The table lists the Young's modulus, formation energy and longitudinal speed of sound of 8 crystals of three elements, calculated with PET-MAD-S 1.6 in UPET.

| crystal | Young's modulus (GPa) | formation energy (eV/atom) | longitudinal speed of sound (km/s) |
|---|---|---|---|
| ZrTa6C7 (C2/m) | 369 | -0.786 | 5.83 |
| WMoC (I-4m2) | 366 | -0.015 | 6.11 |
| Ga4N3F3 (C2) | 178 | -1.290 | 6.41 |
| Ta2SeS (P-6m2) | 147 | -0.555 | 4.34 |
| Si4GePb (Imm2) | 100 | 0.213 | 5.14 |
| AlCuTe2 (R3m) | 58 | -0.372 | 3.92 |
| Ge5Te4S (Cm) | 52 | -0.057 | 3.22 |
| Ca2ZnBi2 (Ibam) | 49 | -0.788 | 3.12 |

The Young's modulus does not follow the formation energy in any consistent way here. ZrTa6C7 and Ca2ZnBi2 have almost the same formation energy (-0.786 eV/atom and -0.788 eV/atom) but clearly different Young's modulus (369 GPa and 49 GPa). The formation energy ranges from -1.290 eV/atom for Ga4N3F3 to 0.213 eV/atom for Si4GePb.